**Exercise: mean nearest-neighbour distances for a set of crystals of three elements**

The mean nearest-neighbour distances of 15 crystals of three elements appear in the table that follows. They come from calculations with optB88-vdW, carried out in VASP 6.6.1. The mean atomic mass is simply worked out from the formula, and so stands apart from the calculated values.

```
crystal                   mean atomic mass (u)  mean nearest-neighbour distance (Å)
ScGaSb2 (R-3m)                           89.55                                2.946
Al2CuAg (P3m1)                           56.34                                2.656
ScGaP2 (R-3m)                            44.16                                2.616
W3MoSi8 (C2/m)                           72.68                                2.607
Al2TeSe (R3m)                            65.13                                2.571
Al2W5Mo (P-4m2)                         133.64                                2.568
AlInAs2 (R3m)                            72.91                                2.524
WSeS (P6_3mc)                            98.29                                2.472
CoNiGe2 (Pmc2_1)                         65.72                                2.341
Co2NiSi6 (Immm)                          38.34                                2.324
ZrTi2C3 (P-3m1)                          37.17                                2.219
ScGaN2 (R-3m)                            35.67                                2.182
AlIn2N3 (P6_3mc)                         49.77                                2.031
YAlO3 (cubic perovskite)                 32.78                                2.003
AlB2N3 (Cmc2_1)                          15.10                                1.614
```

At one end of the range of mean nearest-neighbour distances stands ScGaSb2, with 2.946 Å. At the other end is AlB2N3, with 1.614 Å. As a general tendency, where the mean nearest-neighbour distance is larger, the mean atomic mass is higher too. This does not hold for every pair. Although the mean nearest-neighbour distance of Al2CuAg (2.656 Å) is larger than that of WSeS (2.472 Å), the mean atomic mass of Al2CuAg is lower: 56.34 u against 98.29 u. With mean nearest-neighbour distances of 2.571 Å and 2.568 Å, Al2TeSe and Al2W5Mo are close in mean nearest-neighbour distance. Their mean atomic masses, however, are 65.13 u and 133.64 u respectively.